The table lists the bulk modulus and shear modulus of 11 crystals that contain magnesium, calculated with SevenNet-0 in SevenNet 0.13.0.

| crystal | bulk modulus (GPa) | shear modulus (GPa) |
|---|---|---|
| Mg3In (Cu3Au type) | 38 | 7.0 |
| MgAg (CsCl type) | 59 | 11.9 |
| MgZn5Se3S3 (P3m1) | 59 | 24.3 |
| MgZn4S5 (R3m) | 67 | 28.2 |
| MgZnO2 (Cmmm) | 113 | 34.4 |
| Ca2MgSbN (P4/mmm) | 69 | 35.2 |
| MgO (P4_2/mnm) | 102 | 36.0 |
| MgIn2Cd2SiO8 (Cm) | 125 | 37.8 |
| MgZnSnO4 (Imma) | 134 | 48.8 |
| MgTiO3 (R3c) | 151 | 64.4 |
| MgHfO3 (R-3) | 146 | 68.4 |

The shear modulus ranges from 7.0 GPa for Mg3In to 68.4 GPa for MgHfO3. Most crystals with a higher shear modulus also show a higher bulk modulus, although the pattern is not strict.

Compare Ca2MgSbN and MgZnO2: the shear modulus is 35.2 GPa for Ca2MgSbN and 34.4 GPa for MgZnO2, yet the bulk modulus of Ca2MgSbN, 69 GPa, is lower than that of MgZnO2, 113 GPa. Averaged over the 6 crystals that contain oxygen, the shear modulus is 48.3 GPa, compared with 21.3 GPa for the rest.

Calculations like these do not tell whether every listed crystal can be made. Some have never been made and exist only on paper.